Using SevenNet with SevenNet-l3i5, we calculated the mean nearest-neighbour distance and density for 13 crystals of space group P-3m1. The table shows what came out. Note for the mean atomic mass: it comes from the formula alone, not from the calculations.

| crystal | mean atomic mass (u) | mean nearest-neighbour distance (Å) | density (g/cm³) |
|---|---|---|---|
| Cs3Bi2Br9 | 110 | 3.10 | 4.3 |
| NiRu5 | 94 | 2.65 | 11.4 |
| Ge2Sn | 88 | 2.55 | 5.3 |
| Al2Co9Ge | 55 | 2.52 | 8.0 |
| Zr4Al2CN | 56 | 2.47 | 5.4 |
| Fe3Co2Ni | 57 | 2.40 | 8.7 |
| Cu3P | 55 | 2.35 | 7.2 |
| Y2O3 | 45 | 2.29 | 5.4 |
| Al2SnC2 | 39 | 2.18 | 4.8 |
| Na3TaNb2O9 | 39 | 2.16 | 5.0 |
| ZnCu2O3 | 40 | 2.13 | 6.8 |
| La3AlGa2O9 | 48 | 2.09 | 6.9 |
| LaYCo2O6 | 44 | 1.99 | 5.4 |

Cs3Bi2Br9 has the largest mean nearest-neighbour distance here, 3.10 Å, while LaYCo2O6 has the smallest mean nearest-neighbour distance, 1.99 Å. On the whole, the mean atomic mass goes up with the mean nearest-neighbour distance: where the mean nearest-neighbour distance is larger, the mean atomic mass tends to be higher too.

The tendency does not hold everywhere. Compare Al2SnC2 and La3AlGa2O9: the mean nearest-neighbour distance is 2.18 Å for Al2SnC2 and 2.09 Å for La3AlGa2O9, while the mean atomic mass is 39 u for Al2SnC2 and 48 u for La3AlGa2O9, so the mean atomic mass of Al2SnC2 is lower. Likewise, Na3TaNb2O9 has a larger mean nearest-neighbour distance than LaYCo2O6 (2.16 Å and 1.99 Å, respectively), while its mean atomic mass is lower (39 u against 44 u). Compare Ge2Sn and Al2Co9Ge. Their mean nearest-neighbour distances are close, at 2.55 Å and 2.52 Å, while the mean atomic mass is 88 u for Ge2Sn and 55 u for Al2Co9Ge.